Below, the maximum gap near the Fermi level and maximum atomic spin moment of 14 point defects in crystals that contain tellurium are shown. These values were obtained from PBE0 calculations in VASP. For the structures, an earlier relaxation with PBE was used.

| crystal | crystal structure | defect | max. gap near the Fermi level (eV) | max. spin moment of an atom (μB) |
|---|---|---|---|---|
| MgTe | wurtzite | Mg vacancy, cell of 35 atoms | 2.48 | 0.298 |
| AlGaAg2Te4 | I-4 | Co-doped, cell of 32 atoms | 0.87 | 2.263 |
| MnZn2Te3 | Imm2 | Cl-doped, cell of 36 atoms | 2.08 | 4.492 |
| Mg4Te2SeS | Pm | P-doped, cell of 32 atoms | 2.06 | 0.146 |
| Cd4TeSe2S | Pm | Cd vacancy (site 3 of 4), cell of 31 atoms | 1.30 | 0.001 |
| Hg2TeSe | P3m1 | Mn-doped, cell of 36 atoms | 1.13 | 4.371 |
| CdTe | wurtzite | In-doped, cell of 36 atoms | 0.96 | 0.121 |
| Zn3Cd3TeSe3S2 | P31m | Cd vacancy, cell of 35 atoms | 1.32 | 0.368 |
| BeCdTeSe | P3m1 | Sb-doped, cell of 36 atoms | 1.49 | 0.163 |
| Mn2Cd3Te5 | R3m | Bi-doped, cell of 30 atoms | 0.58 | 4.528 |
| HgCdTe2 | R3m | Cd vacancy, cell of 27 atoms | 0.34 | 0.250 |
| RbFeTe2 | C2/c | Te vacancy, cell of 31 atoms | 2.50 | 3.559 |
| Y2MgTe4 | P-6m2 | Y-on-Mg antisite, cell of 28 atoms | 1.39 | 0.210 |
| ZnCdTe2 | P3m1 | 5.56% As | 1.14 | 0.142 |

The maximum atomic spin moment ranges from 0.001 μB for the Cd vacancy in Cd4TeSe2S to 4.528 μB for Bi-doped Mn2Cd3Te5. A clear link between maximum atomic spin moment and maximum gap near the Fermi level is not seen here. The crystals that contain sulfur number 3. A mean maximum atomic spin moment of 0.172 μB is found for them, against 1.854 μB for the rest.